### Calculated band gap and volume per atom of crystals of space group R-3c

Listed in this table are 11 crystals of space group R-3c, together with their band gap and volume per atom. All values were calculated with r2SCAN using VASP.

```
crystal    band gap (eV)  volume per atom (Å³)
AlF3                 9.1                10.694
ScGaO3               3.8                11.689
Li2Ta4O11            3.9                12.065
Na2Ta4O11            4.0                12.071
Cu5Mo                0.0                12.345
Ca4PdO6              2.2                12.733
PdF3                 0.0                13.055
SrNbO3               0.0                13.120
LaAgO3               0.0                13.469
Zr3O                 0.0                18.000
In2S3                1.0                22.317
```

As a rule, the volume per atom and the band gap move in opposite directions in this table, although individual crystals may depart from this. The tendency does not hold for In2S3 and Cu5Mo. With a volume per atom of 22.317 Å³, In2S3 lies above Cu5Mo at 12.345 Å³, yet the band gap of In2S3 is larger, with 1.0 eV against 0.0 eV.